The table lists the mean nearest-neighbour distance, Debye temperature and bulk modulus of 12 crystals that contain oxygen, calculated with PBE+U in SIESTA.

| crystal | structure | mean nearest-neighbour distance (Å) | elastic Debye temperature (K) | bulk modulus (GPa) |
|---|---|---|---|---|
| MnCO3 | R-3c | 1.49 | 531 | 102.08 |
| CdCO3 | R-3c | 1.51 | 391 | 99.58 |
| TiSiO4 | F-43m | 1.67 | 444 | 106.74 |
| Cu2O | Pn-3m | 1.88 | 99 | 99.79 |
| NiO | R-3m | 2.12 | 613 | 190.74 |
| SrTiO3 | cubic perovskite | 2.15 | 679 | 165.94 |
| SrCaHf2O6 | Imm2 | 2.16 | 455 | 156.94 |
| PbTiO3 | cubic perovskite | 2.16 | 495 | 177.93 |
| Sr2HfTiO6 | Fm-3m | 2.17 | 567 | 162.12 |
| BaSrZrTiO6 | F-43m | 2.19 | 581 | 154.97 |
| SrHfO3 | cubic perovskite | 2.24 | 506 | 163.84 |
| CuPb2BrO2 | R-3m | 2.29 | 143 | 57.85 |

- The Debye temperature ranges from 99 K for Cu2O to 679 K for SrTiO3.
- The bulk modulus and the Debye temperature tend to rise together: a higher bulk modulus usually comes with a higher Debye temperature.
- The tendency does not hold for PbTiO3 and BaSrZrTiO6. Although PbTiO3 has a higher bulk modulus (177.93 GPa against 154.97 GPa), its Debye temperature is lower than that of BaSrZrTiO6 (495 K against 581 K).
- CdCO3 and Cu2O have nearly the same bulk modulus (99.58 GPa and 99.79 GPa) but clearly different Debye temperatures (391 K and 99 K).
- The 5 crystals that contain strontium have a mean Debye temperature of 558 K, the others a mean of 388 K.